# Calculated band gap, density and volume per atom for crystals that contain selenium

This brief covers 9 crystals that contain selenium. For each, it gives band gap, density and volume per atom. The values come from PBEsol calculations run in GPAW. Band gaps calculated with PBEsol are usually smaller than measured ones.

```json
[
  {"crystal": "Mg8Se3S5", "structure": "P3m1", "band gap (eV)": 2.6, "density (g/cm³)": 2.575, "volume per atom (Å³)": 23.845},
  {"crystal": "SiSn3Se4S4", "structure": "P1", "band gap (eV)": 1.5, "density (g/cm³)": 4.140, "volume per atom (Å³)": 27.685},
  {"crystal": "Mg5HgTe2Se3S", "structure": "Cm", "band gap (eV)": 1.4, "density (g/cm³)": 4.172, "volume per atom (Å³)": 28.071},
  {"crystal": "ZnAlAsSe", "structure": "R3m", "band gap (eV)": 1.3, "density (g/cm³)": 4.515, "volume per atom (Å³)": 22.644},
  {"crystal": "Sc3BiSe2O4", "structure": "Amm2", "band gap (eV)": 1.0, "density (g/cm³)": 6.074, "volume per atom (Å³)": 15.468},
  {"crystal": "Sn6Te3Se2S", "structure": "C2/m", "band gap (eV)": 0.0, "density (g/cm³)": 6.359, "volume per atom (Å³)": 27.967},
  {"crystal": "Ti2Se2O", "structure": "P-6m2", "band gap (eV)": 0.0, "density (g/cm³)": 5.357, "volume per atom (Å³)": 16.717},
  {"crystal": "Ge3Sb2Te3Se3", "structure": "C2/m", "band gap (eV)": 0.0, "density (g/cm³)": 6.215, "volume per atom (Å³)": 26.258},
  {"crystal": "InMo6Se8", "structure": "R-3", "band gap (eV)": 0.0, "density (g/cm³)": 7.202, "volume per atom (Å³)": 20.325}
]
```

Sorting by density roughly reverses the order by band gap. The crystals with a higher density mostly show a smaller band gap. The trend fails for Sc3BiSe2O4 and Ti2Se2O. By density, Sc3BiSe2O4 is ahead: 6.074 g/cm³ against 5.357 g/cm³. By band gap, the result is larger for Sc3BiSe2O4: 1.0 eV against 0.0 eV. No crystal here exceeds InMo6Se8 in density, at 7.202 g/cm³. None falls below Mg8Se3S5, at 2.575 g/cm³.